Using GPAW 26.7.0 with PBE0@PBE, we calculated the ionisation energy, minimum direct gap and electron affinity for 9 films with (001) faces. The table shows what came out. The calculations start from structures that had already been relaxed with r2SCAN.

```
crystal      crystal structure    film  ionisation energy (eV)  minimum direct gap (eV)  electron affinity (eV)
SiO2(001)             P4_12_12   5.3 Å                     9.7                    6.125                    3.60
Hf2N2O(001)               C2/c   9.6 Å                     3.8                    2.632                    1.34
MgO(001)             rock salt   8.4 Å                     6.9                    5.861                    1.03
SiGeO4(001)            P-42_1m   5.6 Å                     9.8                    5.980                    4.09
MgGeO2(001)               Pnma  15.1 Å                     6.1                    3.038                    3.12
LiH(001)             rock salt   4.0 Å                     5.1                    5.497                    1.29
Li4HN(001)              I4_1/a   4.9 Å                     3.7                    2.712                    1.01
NaCl(001)            rock salt  11.2 Å                     8.1                    7.132                    0.99
AgCl(001)            rock salt   8.2 Å                     7.0                    4.880                    3.69
```

The minimum direct gap and the ionisation energy mostly rise together here. The tendency does not hold everywhere. Compare NaCl(001) and SiGeO4(001): the minimum direct gap is 7.132 eV for NaCl(001) and 5.980 eV for SiGeO4(001), while the ionisation energy is 8.1 eV for NaCl(001) and 9.8 eV for SiGeO4(001), so the ionisation energy of NaCl(001) is lower. The minimum direct gap spans from 2.632 eV for Hf2N2O(001) to 7.132 eV for NaCl(001).